A table of lattice parameter a and density for crystals of the CsCl type

We calculated the lattice parameter a and density of 21 crystals of the CsCl type with SevenNet-0, using SevenNet 0.13.0, and list them in the table.

```
crystal   a (Å)  density (g/cm³)
LiF      2.5561            2.579
YMg      3.8035            3.417
MgO      2.6575            3.566
YSi      3.5504            4.341
MgIn     3.6210            4.866
TiNi     3.0034            6.531
LaSm     4.1455            6.743
InSb     3.7895            7.219
ScRu     3.2129            7.311
AlRu     3.0072            7.819
GaNi     2.9140            8.618
TlP      3.5452            8.771
YHg      3.7349            9.227
FeRu     2.9696            9.950
TiW      3.1563           12.236
TiPt     3.1825           12.516
HfPd     3.3306           12.806
TiIr     3.1216           13.107
FePt     3.0611           14.527
HfPt     3.3279           16.832
TaW      3.2452           17.724
```

Knowing the density of one of these crystals tells us little about its lattice parameter a. Among the crystals, 3 contain platinum. Their density averages 14.625 g/cm³, while that of the others averages 8.157 g/cm³. The highest density belongs to TaW (17.724 g/cm³) and the lowest to LiF (2.579 g/cm³).